Crystals with the half-Heusler structure compared by shear modulus, maximum zone-centre phonon frequency without LO shift and volume per atom

For 11 crystals with the half-Heusler structure we calculated the shear modulus, maximum zone-centre phonon frequency without LO shift and volume per atom with PET-MAD-S 1.6, running UPET, and the results are summarised below.

| crystal | shear modulus (GPa) | max. phonon at Γ, no LO shift (cm⁻¹) | volume per atom (Å³) |
|---|---|---|---|
| TiPdSn | 51.91 | 219.7 | 19.63 |
| KInSn | 13.79 | 165.3 | 33.61 |
| HfPtSi | 67.89 | 279.9 | 18.59 |
| HfNF | 75.17 | 560.3 | 11.29 |
| PdPtSi | 53.74 | 312.2 | 15.31 |
| CaHgBi | 2.56 | 132.8 | 30.70 |
| ZrRuTe | 51.18 | 210.7 | 20.81 |
| InIrAs | 15.40 | 164.8 | 19.63 |
| YInPd | 17.31 | 157.8 | 24.52 |
| InPtSn | 28.73 | 130.4 | 22.06 |
| NaBeAs | 29.59 | 434.8 | 16.42 |

The largest volume per atom belongs to KInSn (33.61 Å³), the smallest volume per atom to HfNF (11.29 Å³). In most cases a crystal with a larger volume per atom has a lower maximum zone-centre phonon frequency without LO shift. One exception is KInSn, whose volume per atom of 33.61 Å³ is larger than the 22.06 Å³ of InPtSn, whilst its maximum zone-centre phonon frequency without LO shift, 165.3 cm⁻¹, is higher than 130.4 cm⁻¹.